Elastic constant C11 and mean nearest-neighbour distance of crystals of four elements

I calculated the elastic constant C11 and mean nearest-neighbour distance of 13 crystals of four elements with r2SCAN, using the unnamed code, and collect the results in the table below. I obtained the mean atomic mass from the chemical formula alone, not from the calculations.

```
crystal,C11 (GPa),mean atomic mass (u),mean nearest-neighbour distance (Å)
Hg3TeSeS (P3m1),66,140,2.6667
MgGaInSe4 (R3m),82,75,2.5237
Ca4BiPO (I4mm),112,59,2.5945
Ca6AuSiN2 (Fm-3m),113,49,2.5974
Li5HfAs2N (P4/mmm),132,42,2.2403
Al3Ga2InAs6 (P31m),133,65,2.4691
YCd4PO4 (P4/mmm),173,63,2.3207
LaScAl2O6 (P-3m1),232,33,1.9302
La2MnCdO6 (R-3),244,54,2.0332
ZrTa2SiC4 (P3m1),301,66,2.0126
BaTi2PbO6 (Fm-3m),316,54,2.1467
Ta2NbVC2 (P3m1),465,88,2.1429
TaNbV2C4 (P4/mmm),603,53,2.1547
```

The elastic constant C11 ranges from 66 GPa for Hg3TeSeS to 603 GPa for TaNbV2C4. I observe a general tendency for the mean nearest-neighbour distance to be smaller in crystals whose elastic constant C11 is higher, with some exceptions. This does not hold for TaNbV2C4 and LaScAl2O6. Although TaNbV2C4 has the higher elastic constant C11 (603 GPa against 232 GPa), its mean nearest-neighbour distance (2.1547 Å) is larger than that of LaScAl2O6 (1.9302 Å).

I note that such calculations cannot tell whether each of these crystals can actually be made, and some exist only as hypothetical structures.